# Outward shift of the neighbours, defect formation energy and gap between filled and empty levels for a set of point defects in crystals that contain silicon

For 9 point defects in crystals that contain silicon, the outward shift of the neighbours, defect formation energy and gap between filled and empty levels were calculated with VASP 6.6.1 at the PBEsol level and are given in the table.

```
crystal  crystal structure                                                                    defect  mean outward shift of neighbours (Å)  defect formation energy (eV)  gap between filled and empty levels (eV)
SiC            zinc blende                                              Si vacancy, cell of 53 atoms                                  0.18                          7.17                                       0.0
Si13Ge                  Cm                        Ge-on-Si antisite (site 4 of 13), cell of 42 atoms                                  0.03                          0.00                                       0.5
Si13Sn                 R3m                        Sn-on-Si antisite (site 4 of 13), cell of 42 atoms                                  0.17                          0.51                                       0.0
Si4GeC3             P6_3mc                                        Si-on-C antisite, cell of 32 atoms                                  0.26                          1.69                                       0.0
SiO2                P6_322                                 O vacancy (site 1 of 2), cell of 35 atoms                                 −0.31                          0.85                                       5.3
Ge2SiN4               Imma                                       Ge-on-Si antisite, cell of 28 atoms                                  0.07                          2.58                                       2.3
Li2SiO3             Cmc2_1                                       Li-on-Si antisite, cell of 36 atoms                                  0.17                         10.12                                       0.0
ZrBeSi                Cmcm  Si vacancy, +0.75% biaxial strain in the (10-10) plane, cell of 23 atoms                                 −0.13                          3.81                                       0.0
Al2SiO5               Pnma                                Al vacancy (4-fold site), cell of 31 atoms                                  0.10                         12.98                                       0.1
```

- The gap between filled and empty levels and the outward shift of the neighbours tend to change in opposite directions: crystals with a larger gap between filled and empty levels mostly have a smaller outward shift of the neighbours.
- This does not hold for the Al vacancy in Al2SiO5 and the Si vacancy in ZrBeSi: the Al vacancy in Al2SiO5 has the larger gap between filled and empty levels of the two, 0.1 eV compared with 0.0 eV, while its outward shift of the neighbours of 0.10 Å is larger than the −0.13 Å of the Si vacancy in ZrBeSi.
- The outward shift of the neighbours is largest for the Si-on-C antisite in Si4GeC3 (0.26 Å) and smallest for the O vacancy in SiO2 (−0.31 Å).